Calculated bulk modulus, shear modulus and mean nearest-neighbour distance for crystals of space group C2/m

Calculations with MACE-MPA-0 in MACE gave the bulk modulus, shear modulus and mean nearest-neighbour distance for 9 crystals of space group C2/m, which are tabulated below.

```
crystal    bulk modulus (GPa)  shear modulus (GPa)  mean nearest-neighbour distance (Å)
Sr6Si2SO                35.89                 15.6                                 2.73
SrEuGa8                 43.04                 20.4                                 2.74
Pb6C5                   71.40                 27.7                                 2.48
KHf2BiO6                96.02                 35.2                                 2.10
Ca3PbO4                 98.42                 57.9                                 2.41
ScAlBi2O6              110.62                 71.8                                 2.01
Sr4NbRhO8              117.37                 59.3                                 2.15
YSc4N5                 179.18                148.1                                 2.25
YScN2                  183.12                141.0                                 2.31
```

The mean nearest-neighbour distance ranged from 2.01 Å for ScAlBi2O6 to 2.74 Å for SrEuGa8. In general, a higher shear modulus went together with a smaller mean nearest-neighbour distance, although not in every case. One deviation concerned YScN2 and KHf2BiO6. Although YScN2 had the higher shear modulus, with 141.0 GPa against 35.2 GPa, its mean nearest-neighbour distance (2.31 Å) was larger than that of KHf2BiO6 (2.10 Å).